The table below lists the elastic constant C11, minimum optical phonon frequency, bulk modulus and Young's modulus of 8 crystals of space group I4/mcm, as calculated with PET-OMat-S in UPET.

| crystal | C11 (GPa) | min. optical phonon at Γ (cm⁻¹) | bulk modulus (GPa) | Young's modulus (GPa) |
|---|---|---|---|---|
| KPb2Br5 | 28 | 19.7 | 13.4 | 18.60 |
| NaGaS2 | 40 | 59.8 | 31.3 | 35.51 |
| Th2Zn | 106 | 44.2 | 67.2 | 67.57 |
| CrCdF4 | 119 | 72.8 | 84.3 | 84.50 |
| Ta2Ag | 272 | 32.3 | 190.3 | 70.72 |
| CuIr2 | 290 | 60.2 | 243.4 | 134.45 |
| Al3Mo5 | 337 | 69.2 | 185.1 | 237.69 |
| VMo4Si2Ge | 389 | 119.2 | 218.7 | 281.86 |

The table showed a tendency for the minimum optical phonon frequency to be higher in crystals where the Young's modulus was higher. One exception was Ta2Ag, whose Young's modulus of 70.72 GPa was higher than the 35.51 GPa of NaGaS2, while its minimum optical phonon frequency, 32.3 cm⁻¹, was lower than that of NaGaS2, 59.8 cm⁻¹. The highest minimum optical phonon frequency in the table was that of VMo4Si2Ge (119.2 cm⁻¹), and the lowest was that of KPb2Br5 (19.7 cm⁻¹).